For 9 crystals of space group I-4 that contain tellurium we have calculated the elastic constant C33, lattice parameter a, Poisson's ratio and Debye temperature with PET-OMAD-S, and the runs were done in UPET. The results are tabulated below.

```
crystal     C33 (GPa)   a (Å)  Poisson's ratio  elastic Debye temperature (K)
ZnAg2GeTe4         58  6.2759             0.34                         177.96
In2CdTe4           36  6.2317             0.27                         155.07
Tl2CdTe4           36  6.2241             0.27                         141.45
Al2HgTe4           47  6.1261             0.25                         182.33
ZnIn2Te4           39  6.0973             0.27                         172.35
Ga2HgTe4           48  6.0863             0.25                         171.28
ZnGaInTe4          48  5.9716             0.27                         192.36
ZnAl2Te4           51  5.9573             0.24                         214.42
ZnGa2Te4           53  5.9256             0.24                         202.40
```

The largest lattice parameter a in the table belongs to ZnAg2GeTe4 (6.2759 Å), and the smallest to ZnGa2Te4 (5.9256 Å). Lattice parameter a and Poisson's ratio broadly go together here: a larger lattice parameter a usually comes with a higher Poisson's ratio. It does not hold for Al2HgTe4 against ZnGaInTe4: lattice parameter a 6.1261 Å against 5.9716 Å, but Poisson's ratio 0.25 against 0.27, so the Poisson's ratio of Al2HgTe4 is lower. Replacing one element by its heavier neighbour in the same group does not shift the lattice parameter a consistently one way, as ZnAl2Te4 5.9573 Å, ZnGa2Te4 5.9256 Å, ZnIn2Te4 6.0973 Å shows.